### Films with (11-20) faces, calculated band gap, ionisation energy and electron affinity

Values of band gap, ionisation energy and electron affinity are given for 9 films with (11-20) faces. All were obtained from PBE calculations performed with GPAW 26.7.0.

<table>
<tr><th>crystal</th><th>crystal structure</th><th>film</th><th>band gap (eV)</th><th>ionisation energy (eV)</th><th>electron affinity (eV)</th></tr>
<tr><td>GeSnSe2(11-20)</td><td>R3m</td><td>6.2 Å</td><td>0.58</td><td>4.676</td><td>4.092</td></tr>
<tr><td>InSb(11-20)</td><td>wurtzite</td><td>11.7 Å</td><td>0.67</td><td>4.690</td><td>4.015</td></tr>
<tr><td>Al5Ga5As6P4(11-20)</td><td>–</td><td>10 Å, P at the surface</td><td>0.88</td><td>5.200</td><td>4.316</td></tr>
<tr><td>InCuSeS(11-20)</td><td>P3m1</td><td>4.0 Å</td><td>0.96</td><td>5.062</td><td>4.104</td></tr>
<tr><td>Al4SbAs2P(11-20)</td><td>–</td><td>8 Å, Sb at the surface</td><td>0.97</td><td>5.170</td><td>4.202</td></tr>
<tr><td>Si3Sn(11-20)</td><td>R3m</td><td>10.2 Å, H-capped</td><td>1.03</td><td>4.616</td><td>3.588</td></tr>
<tr><td>Zn2CdSe3(11-20)</td><td>P3m1</td><td>4.2 Å</td><td>2.16</td><td>5.834</td><td>3.679</td></tr>
<tr><td>LiMgH3(11-20)</td><td>R3c</td><td>7.4 Å</td><td>2.98</td><td>5.362</td><td>2.379</td></tr>
<tr><td>CsMgICl2(11-20)</td><td>–</td><td>7 Å, I at the surface</td><td>3.46</td><td>5.962</td><td>2.506</td></tr>
</table>

Of the crystals listed, CsMgICl2(11-20) has the highest ionisation energy (5.962 eV) and Si3Sn(11-20) the lowest (4.616 eV). The table shows a tendency for the band gap to rise with the ionisation energy. Al5Ga5As6P4(11-20) departs from this tendency: its ionisation energy is higher than that of Si3Sn(11-20) (5.200 eV against 4.616 eV), yet its band gap is smaller (0.88 eV against 1.03 eV).